# Table of Fermi velocities, crystals that contain niobium

For 17 crystals that contain niobium, the Fermi velocities were calculated with WC using FLEUR. The results are collected in the following table. The structures used here are those obtained from a relaxation with PBE. The mean atomic mass is not a product of the calculations. It is fixed by the chemical formula.

| crystal | mean atomic mass (u) | mean Fermi velocity (×10⁵ m/s) |
|---|---|---|
| NbAlN2 (P3m1) | 37 | 3.08 |
| TiNbN2 (P4/mmm) | 42 | 7.77 |
| NbCrCN (P3m1) | 43 | 2.59 |
| NbC (rock salt) | 52 | 8.00 |
| Nb2CN (P4/mmm) | 53 | 8.13 |
| NbN (wurtzite) | 53 | 3.24 |
| NbN (NiAs type) | 53 | 4.54 |
| NbMoCN (P3m1) | 54 | 3.42 |
| NbMoN2 (Pmm2) | 54 | 4.42 |
| HfNbCN (R3m) | 74 | 6.56 |
| TaNbN2 (P3m1) | 75 | 3.26 |
| NbCo (CsCl type) | 76 | 3.50 |
| NbCu (R-3m) | 78 | 5.25 |
| TaNbP2 (R-3m) | 84 | 6.13 |
| TaNbAsP (Imm2) | 95 | 3.37 |
| TaNb3 (Fm-3m) | 115 | 5.22 |
| NbWMo2 (Cmm2) | 117 | 6.87 |

The table does not suggest any clear connection between the mean atomic mass and the Fermi velocity.